For 11 crystals of space group R32, the formation energy, mean nearest-neighbour distance, maximum zone-centre phonon frequency without LO shift and minimum optical phonon frequency were calculated with MACE-MPA-0 using MACE 0.3.16. The results are tabulated below.

```
crystal    formation energy (eV/atom)  mean nearest-neighbour distance (Å)  max. phonon at Γ, no LO shift (cm⁻¹)  min. optical phonon at Γ (cm⁻¹)
Au5Sn                          -0.032                                2.958                                   120                             29.1
Ni5Sn                          -0.062                                2.535                                   260                             95.4
YInO3                          -2.672                                2.209                                   556                            123.1
LaLuSc2O6                      -3.618                                2.123                                   662                           -152.7
PtRh5B6                        -0.366                                2.104                                   500                             88.8
BaSc2NbO6                      -2.992                                2.029                                   735                           -252.4
LaSc2TiO6                      -3.344                                2.026                                   663                           -223.3
SrSc2NbO6                      -3.049                                2.015                                   723                           -261.9
CaSc2NbO6                      -3.078                                2.002                                   698                           -262.1
LaLuAl2O6                      -3.440                                1.991                                   739                           -109.5
CaZrAl2O6                      -3.184                                1.952                                   767                           -209.8
```

The formation energy ranged from -3.618 eV/atom for LaLuSc2O6 up to -0.032 eV/atom for Au5Sn. The table showed a tendency for the formation energy to be lower in crystals whose maximum zone-centre phonon frequency without LO shift was higher.

Against this tendency, the formation energy of BaSc2NbO6 (-2.992 eV/atom) was higher than that of LaLuSc2O6 (-3.618 eV/atom), even though BaSc2NbO6 had the higher maximum zone-centre phonon frequency without LO shift (735 cm⁻¹ against 662 cm⁻¹). For SrSc2NbO6 and LaSc2TiO6 the tendency did not hold either. The maximum zone-centre phonon frequency without LO shift was 723 cm⁻¹ for SrSc2NbO6 and 663 cm⁻¹ for LaSc2TiO6, so the maximum zone-centre phonon frequency without LO shift of SrSc2NbO6 was higher. The formation energy was -3.049 eV/atom for SrSc2NbO6 and -3.344 eV/atom for LaSc2TiO6, so the formation energy of SrSc2NbO6 was higher. Averaged over the 8 crystals that contain oxygen, the formation energy was -3.172 eV/atom, against -0.153 eV/atom for the rest. A negative frequency in the phonon table stood for an imaginary frequency, which meant that the structure was not stable in this form.